In the following table, 8 point defects in crystals that contain oxygen are compared by their substitution energy, change in volume per atom, gap between filled and empty levels and distance to the site's neighbours, as calculated with PBEsol in the unnamed plane-wave code.

```json
[
  {"crystal": "Pb3O4", "crystal structure": "Pbam", "defect": "In-doped, cell of 28 atoms", "substitution energy (eV)": -0.71, "change in volume (%)": -2.8, "gap between filled and empty levels (eV)": 0.0, "mean distance to neighbours (Å)": 2.21},
  {"crystal": "HfPbO3", "crystal structure": "R3c", "defect": "Al-doped, cell of 30 atoms", "substitution energy (eV)": -0.52, "change in volume (%)": -4.1, "gap between filled and empty levels (eV)": 0.1, "mean distance to neighbours (Å)": 2.01},
  {"crystal": "GeNi2O4", "crystal structure": "spinel", "defect": "Cl-doped, cell of 56 atoms", "substitution energy (eV)": 3.00, "change in volume (%)": 2.1, "gap between filled and empty levels (eV)": 0.0, "mean distance to neighbours (Å)": 2.26},
  {"crystal": "InCuO2", "crystal structure": "R-3m", "defect": "Ga-doped, cell of 28 atoms", "substitution energy (eV)": -0.64, "change in volume (%)": -3.1, "gap between filled and empty levels (eV)": 0.4, "mean distance to neighbours (Å)": 2.02},
  {"crystal": "ZnGeO3", "crystal structure": "Pnma", "defect": "S-doped, cell of 40 atoms", "substitution energy (eV)": 3.58, "change in volume (%)": 3.6, "gap between filled and empty levels (eV)": 1.5, "mean distance to neighbours (Å)": 2.24},
  {"crystal": "GaInO3", "crystal structure": "P6_3/mmc", "defect": "Hg-doped, cell of 40 atoms", "substitution energy (eV)": 4.55, "change in volume (%)": 0.7, "gap between filled and empty levels (eV)": 0.0, "mean distance to neighbours (Å)": 2.27},
  {"crystal": "LaAsO4", "crystal structure": "I4_1/a", "defect": "P-doped, cell of 60 atoms", "substitution energy (eV)": -3.59, "change in volume (%)": -0.6, "gap between filled and empty levels (eV)": 4.1, "mean distance to neighbours (Å)": 1.56},
  {"crystal": "GeO2", "crystal structure": "P4_12_12", "defect": "Sn-doped, cell of 24 atoms", "substitution energy (eV)": 0.96, "change in volume (%)": 3.4, "gap between filled and empty levels (eV)": 3.1, "mean distance to neighbours (Å)": 1.95}
]
```

A larger gap between filled and empty levels tends to go with a smaller distance to the site's neighbours, although the relation is not strict. Against this tendency, the distance to the site's neighbours of S-doped ZnGeO3 is larger than that of Al-doped HfPbO3, 2.24 Å as opposed to 2.01 Å, even though S-doped ZnGeO3 has the larger gap between filled and empty levels of the two (1.5 eV as opposed to 0.1 eV). For the neutral defects listed, energies refer to exchange of atoms with the pure elements.